The table below lists the formation energy, net spin moment per atom and volume per atom of 10 crystals that contain iron, calculated with PBEsol in VASP.

| crystal | structure | formation energy (eV/atom) | net moment per atom (μB) | volume per atom (Å³) |
|---|---|---|---|---|
| Cr2FeO4 | spinel | -1.742 | 0.285 | 10.1 |
| FeCoNi | Pmm2 | -0.018 | 1.596 | 10.7 |
| MnFeCoNi5 | Pmm2 | -0.065 | 1.287 | 10.7 |
| TiFe2PbO6 | R3 | -1.766 | 0.000 | 11.2 |
| GaFe2 | P6/mmm | -0.012 | 0.000 | 11.8 |
| ZnFe2Ru | Heusler | 0.204 | 1.485 | 12.4 |
| TaFe | Cmmm | 0.010 | 0.000 | 14.1 |
| Ga3Fe3N4Cl4 | Imm2 | -0.278 | 0.821 | 14.4 |
| In2Fe3 | R-3m | 0.106 | 1.169 | 15.2 |
| FeAg3 | Pmm2 | 0.300 | 0.735 | 15.5 |

Of the crystals listed, FeAg3 has the largest volume per atom, at 15.5 Å³, while Cr2FeO4 has the smallest, at 10.1 Å³. The volume per atom and the formation energy broadly rise together. Crystals with a larger volume per atom mostly also have a higher formation energy. Compare Ga3Fe3N4Cl4 with GaFe2. The volume per atom is 14.4 Å³ for Ga3Fe3N4Cl4 and 11.8 Å³ for GaFe2, so it is larger for Ga3Fe3N4Cl4, yet the formation energy of Ga3Fe3N4Cl4, -0.278 eV/atom, is lower than the -0.012 eV/atom of GaFe2.